## Crystals that contain sodium and their computed minimum optical phonon frequency, mean nearest-neighbour distance and band gap

For 7 crystals that contain sodium, the following table gives the minimum optical phonon frequency, mean nearest-neighbour distance and band gap. These values come from calculations with PBE, carried out in Quantum ESPRESSO.

| crystal | structure | min. optical phonon at Γ (cm⁻¹) | mean nearest-neighbour distance (Å) | band gap (eV) |
|---|---|---|---|---|
| RbNaF2 | R-3m | 95.06 | 2.5529 | 5.60 |
| NaNbS2 | P6_3/mmc | 51.65 | 2.5886 | 0.60 |
| NaH2N | Fddd | -29.76 | 1.3909 | 1.88 |
| Na2Te | antifluorite | 130.23 | 3.1783 | 2.02 |
| RbNaTiF6 | F-43m | 71.71 | 2.0681 | 4.78 |
| KNaF2 | R-3m | 124.36 | 2.4886 | 5.95 |
| Na2Se | antifluorite | 150.70 | 2.9698 | 2.00 |

A general trend links the two properties, in that a larger mean nearest-neighbour distance usually comes with a higher minimum optical phonon frequency. Compare NaNbS2 with KNaF2: NaNbS2 has the larger mean nearest-neighbour distance, 2.5886 Å against 2.4886 Å, while its minimum optical phonon frequency of 51.65 cm⁻¹ is lower than the 124.36 cm⁻¹ of KNaF2. The mean nearest-neighbour distance ranges from 1.3909 Å for NaH2N up to 3.1783 Å for Na2Te, so these two crystals mark the smallest and the largest mean nearest-neighbour distance in the table. Calculations with PBE usually underestimate band gaps, so the values here are likely smaller than measured ones. The table lists phonon frequencies, and any negative value among them denotes an imaginary frequency. When such a value appears, the structure is not stable in the form considered.